### Computed effective hole mass, shear modulus, band gap and effective electron mass for crystals that contain caesium

Here I report calculated effective hole mass, shear modulus, band gap and effective electron mass for 10 crystals that contain caesium. All values come from PBE calculations carried out in VASP.

```json
[
  {"crystal": "CsS2O6", "structure": "R-3m", "hole mass (mₑ)": 0.821, "shear modulus (GPa)": 61, "band gap (eV)": 0.75, "electron mass (mₑ)": 0.3},
  {"crystal": "Cs2HgPbF6", "structure": "P4/mmm", "hole mass (mₑ)": 0.498, "shear modulus (GPa)": 16, "band gap (eV)": 0.56, "electron mass (mₑ)": 0.5},
  {"crystal": "CsRbKScH6", "structure": "F-43m", "hole mass (mₑ)": 1.320, "shear modulus (GPa)": 12, "band gap (eV)": 2.89, "electron mass (mₑ)": 0.8},
  {"crystal": "CsSnBr2Cl", "structure": "P4/mmm", "hole mass (mₑ)": 0.081, "shear modulus (GPa)": 9, "band gap (eV)": 0.68, "electron mass (mₑ)": 0.1},
  {"crystal": "CsK3Cl4", "structure": "R-3m", "hole mass (mₑ)": 1.843, "shear modulus (GPa)": 8, "band gap (eV)": 4.93, "electron mass (mₑ)": 0.4},
  {"crystal": "CsPbBr3", "structure": "cubic perovskite", "hole mass (mₑ)": 0.176, "shear modulus (GPa)": 8, "band gap (eV)": 1.76, "electron mass (mₑ)": 0.2},
  {"crystal": "Cs3KBr4", "structure": "Im-3m", "hole mass (mₑ)": 1.778, "shear modulus (GPa)": 7, "band gap (eV)": 3.92, "electron mass (mₑ)": 0.4},
  {"crystal": "CsKBr2", "structure": "R-3m", "hole mass (mₑ)": 1.488, "shear modulus (GPa)": 6, "band gap (eV)": 4.22, "electron mass (mₑ)": 0.4},
  {"crystal": "CsTlBr2", "structure": "P-3m1", "hole mass (mₑ)": 1.657, "shear modulus (GPa)": 5, "band gap (eV)": 3.14, "electron mass (mₑ)": 0.4},
  {"crystal": "CsKI2", "structure": "P-3m1", "hole mass (mₑ)": 1.248, "shear modulus (GPa)": 4, "band gap (eV)": 3.76, "electron mass (mₑ)": 0.4}
]
```

- The shear modulus ranges from 4 GPa for CsKI2 to 61 GPa for CsS2O6.
- A larger band gap mostly goes along with a lower shear modulus in this set.
- Compare CsK3Cl4 and CsTlBr2. The band gap of CsK3Cl4 is larger (4.93 eV against 3.14 eV), but its shear modulus is higher (8 GPa against 5 GPa), contrary to the tendency.

The band gaps from PBE should be read as lower than what experiments usually find.